Computed work function, net spin moment per atom, density of states near the Fermi level and mean nearest-neighbour distance for films that contain cobalt

Listed below are the work function, net spin moment per atom, density of states near the Fermi level and mean nearest-neighbour distance of 9 films that contain cobalt, as calculated with PBEsol in VASP.

| crystal | crystal structure | film | work function (eV) | net moment per atom (μB) | DOS within 0.2 eV of the Fermi level (states/eV per atom) | mean nearest-neighbour distance (Å) |
|---|---|---|---|---|---|---|
| Ta2CoMo(110) | Heusler | 6.6 Å | 4.71 | 0.1 | 1.003 | 2.62 |
| HfCo(110) | CsCl type | 8.8 Å | 4.01 | 0.0 | 0.684 | 2.56 |
| Co2Rh(001) | – | 12 Å, Co at the surface | 4.53 | 1.3 | 1.486 | 2.46 |
| CoRh(11-20) | R-3m | 7.8 Å | 4.49 | 1.1 | 1.525 | 2.45 |
| AlFeCoNi(110) | – | 8 Å, Fe at the surface | 4.95 | 1.0 | 0.631 | 2.40 |
| CoCu(100) | C2/m | 4.0 Å | 4.90 | 0.8 | 0.936 | 2.37 |
| Co3Cu2(001) | C2/m | 3.9 Å | 4.48 | 1.0 | 1.187 | 2.35 |
| Co3Cu2Si4(110) | – | 11 Å, Cu at the surface | 4.71 | 0.1 | 0.559 | 2.25 |
| MnCoNi2B2(110) | Fmm2 | 7.2 Å | 4.59 | 0.6 | 0.750 | 2.02 |

Crystals with a larger net spin moment per atom mostly have a higher density of states near the Fermi level as well, though the rule does not hold for every pair. One exception is AlFeCoNi(110): its net spin moment per atom is larger than that of Ta2CoMo(110) (1.0 μB against 0.1 μB), yet its density of states near the Fermi level is lower, at 0.631 states/eV per atom against 1.003 states/eV per atom. The highest density of states near the Fermi level in the table belongs to CoRh(11-20), at 1.525 states/eV per atom, and the lowest to Co3Cu2Si4(110), at 0.559 states/eV per atom.